The minimum direct gap, ionisation energy and electron affinity of 17 films with (110) faces were computed with HSE06. The unnamed code was used for all runs, and the table shows the results. The crystal structures were relaxed beforehand with another method, PBEsol.

\begin{tabular}{lrrrrr}
\hline
crystal & crystal structure & film & minimum direct gap (eV) & ionisation energy (eV) & electron affinity (eV) \\
\hline
CuCl(110) & zinc blende & 5.6 Å & 3.192 & 6.48 & 3.48 \\
Cu4SeO(110) & P-43m & 13.2 Å & 1.475 & 5.87 & 4.45 \\
BaSrBiCl(110) & P4/mmm & 6.6 Å & 1.256 & 3.63 & 2.37 \\
In5Sb2As3(110) & – & 11 Å, Sb at the surface & 1.047 & 4.82 & 3.83 \\
Ca3CdO4(110) & P4/mmm & 11.9 Å & 3.578 & 4.90 & 1.65 \\
BaTiS4(110) & C2/c & 12.7 Å & 2.349 & 5.37 & 3.07 \\
PbS(110) & rock salt & 14.6 Å & 0.521 & 4.51 & 3.99 \\
TiO2(110) & I4\_1/amd & 12.0 Å & 3.815 & 7.79 & 3.99 \\
In5As3P2(110) & – & 11 Å, P at the surface & 1.312 & 5.39 & 4.08 \\
TiNiGe(110) & – & 8 Å, Ge at the surface & 0.526 & 4.26 & 3.83 \\
HfO2(110) & – & 11 Å, O at the surface & 5.326 & 6.61 & 1.41 \\
GaAlN2(110) & – & 8 Å, Al at the surface & 2.986 & 4.82 & 2.67 \\
InAs(110) & – & 11 Å, As at the surface & 1.292 & 5.24 & 3.95 \\
YNiBi(110) & half-Heusler & 9.0 Å & 0.314 & 3.52 & 3.20 \\
GaP(110) & zinc blende & 9.6 Å & 2.341 & 5.79 & 4.22 \\
YSc2N3(110) & I4/mmm & 4.6 Å & 1.408 & 3.42 & 2.01 \\
AlP(110) & zinc blende & 9.7 Å & 1.952 & 6.25 & 4.60 \\
\hline
\end{tabular}

The minimum direct gap is largest for HfO2(110) (5.326 eV) and smallest for YNiBi(110) (0.314 eV). Crystals with a larger minimum direct gap mostly have a higher ionisation energy as well. Compare Ca3CdO4(110) with Cu4SeO(110). The minimum direct gap is 3.578 eV for Ca3CdO4(110) and 1.475 eV for Cu4SeO(110). The ionisation energy is 4.90 eV for Ca3CdO4(110) and 5.87 eV for Cu4SeO(110), so it is lower for the crystal with the larger minimum direct gap. GaAlN2(110) and In5As3P2(110) form one more exception. The minimum direct gap is larger for GaAlN2(110) (2.986 eV) than for In5As3P2(110) (1.312 eV). The ionisation energy, however, is lower for GaAlN2(110). It is 4.82 eV, compared with 5.39 eV for In5As3P2(110).